Point defects in crystals that contain vanadium compared by maximum shift of a host atom and outward shift of the neighbours

The table below lists the maximum shift of a host atom and outward shift of the neighbours of 12 point defects in crystals that contain vanadium, calculated with PET-OMat-S in UPET 0.3.1.

| crystal | crystal structure | defect | max. shift of a host atom (Å) | mean outward shift of neighbours (Å) |
|---|---|---|---|---|
| NbVMo2O10 | P4mm | O vacancy (next to 1 V), cell of 27 atoms | 0.60 | 0.60 |
| BiVO4 | I4_1/a | Bi vacancy, cell of 23 atoms | 0.56 | 0.22 |
| TiVO4 | Cmmm | Ti vacancy, +1% biaxial strain in the (001) plane, cell of 23 atoms | 0.26 | 0.20 |
| Li3VO4 | Pmn2_1 | Li vacancy (site 1 of 2), cell of 31 atoms | 0.22 | 0.18 |
| Nb2VN3 | R32 | V vacancy, cell of 23 atoms | 0.14 | 0.14 |
| ZrV2H2O6 | – | H vacancy, sheet, cell of 32 atoms | 0.13 | 0.13 |
| V2CoNiSi2 | P-4m2 | Co-on-Si antisite, cell of 24 atoms | 0.08 | 0.08 |
| VAl | WC type | V vacancy, cell of 35 atoms | 0.06 | 0.02 |
| VCo4Ni3Si4 | Pm | Si-on-Ni antisite (site 3 of 3), cell of 24 atoms | 0.26 | 0.00 |
| TaNbV2O8 | Cmm2 | Nb-on-V antisite (site 2 of 2), cell of 24 atoms | 0.10 | -0.03 |
| VBi2AsO8 | I-4 | V-on-Bi antisite (site 2 of 2), cell of 24 atoms | 0.17 | -0.06 |
| V15Ru | Pm-3m | V vacancy (site 2 of 4), cell of 31 atoms | 0.07 | -0.07 |

Crystals with a larger maximum shift of a host atom mostly have a larger outward shift of the neighbours as well, though not in every case. One exception: the V-on-Bi antisite in VBi2AsO8 has the larger maximum shift of a host atom (0.17 Å against 0.08 Å for the Co-on-Si antisite in V2CoNiSi2), yet its outward shift of the neighbours (-0.06 Å) is smaller than that of the Co-on-Si antisite in V2CoNiSi2 (0.08 Å). The largest maximum shift of a host atom in the table belongs to the O vacancy in NbVMo2O10 (0.60 Å), the smallest to the V vacancy in VAl (0.06 Å).